### Computed values of Debye temperature, c-axis phonon-limited resistivity at 300 K and c-axis Drude plasma energy for crystals that contain iridium

Calculations with PBEsol in the unnamed code were carried out for 14 crystals that contain iridium, and the resulting Debye temperature, c-axis phonon-limited resistivity at 300 K and c-axis Drude plasma energy are tabulated below.

```
crystal	elastic Debye temperature (K)	c-axis phonon-limited resistivity at 300 K (μΩ cm)	c-axis Drude plasma energy (eV)
In2Ir (I4/mcm)	242	25.92	5.289
CuIr2 (I4/mcm)	243	37.69	5.703
Ag2RhIr (P3m1)	308	16.18	4.711
AgIr2W (P4/mmm)	327	23.12	5.895
Al2RhIr (P3m1)	347	39.24	3.569
CuIr2W (P4/mmm)	377	17.88	6.109
Cu2Ir (CdI2 type)	377	7.73	5.986
TiAlIr (I4mm)	384	35.28	3.823
PtRhIr2 (P4mm)	410	8.64	6.800
CuPtIrRu (P4mm)	412	9.00	5.070
TiIr3 (I4/mmm)	439	19.74	5.152
NiIrRu2 (P3m1)	460	10.15	6.203
Al3NiIrRu (P4mm)	504	8.29	3.984
IrRu5 (R32)	536	6.11	8.571
```

If the crystals are compared pairwise, the one with the higher c-axis phonon-limited resistivity at 300 K mostly has the lower Debye temperature. Exceptions do occur. For TiAlIr, a c-axis phonon-limited resistivity at 300 K of 35.28 μΩ cm is found together with a Debye temperature of 384 K, and for Ag2RhIr, a c-axis phonon-limited resistivity at 300 K of 16.18 μΩ cm together with a Debye temperature of 308 K. Thus TiAlIr has the higher c-axis phonon-limited resistivity at 300 K, but its Debye temperature is higher. For the 4 crystals that contain ruthenium, the c-axis phonon-limited resistivity at 300 K averages 8.39 μΩ cm. The remaining crystals average 23.14 μΩ cm.